### Shear modulus and Debye temperature of crystals that contain gold

For 14 crystals that contain gold, the table gives shear modulus and Debye temperature. The values come from PET-OMat-S calculations run in UPET.

```
crystal,structure,shear modulus (GPa),elastic Debye temperature (K)
AgAuPdSn,Pm,19.30,162.3
Fe2Co3Au3,P4mm,48.53,268.0
In3Au12Sb,Fmm2,12.91,116.2
ZrGaAu,half-Heusler,47.97,272.4
Au3SiSn3,Cm,12.75,134.0
La2CuAu,P4/mmm,20.18,172.9
FeNi2Au,Pmma,55.45,308.0
ZnAgAuGeTe4,P2,16.07,168.9
Au2As2P,C2/m,21.51,188.3
CoAuSn2,P-3m1,37.26,234.2
ZnAg2Au,Pmm2,22.43,181.8
CoAu3Sn4,P2/m,22.21,173.1
Ca2AuGe,Amm2,23.94,230.2
NiAu5Sn6,R-3,16.32,147.0
```

Of all entries, FeNi2Au has the highest Debye temperature (308.0 K) and In3Au12Sb the lowest (116.2 K). On the whole, Debye temperature follows shear modulus: where the shear modulus is higher, the Debye temperature tends to be higher. The trend does not hold for AgAuPdSn and ZnAgAuGeTe4. Although the shear modulus of AgAuPdSn is higher (19.30 GPa versus 16.07 GPa), its Debye temperature is lower (162.3 K versus 168.9 K).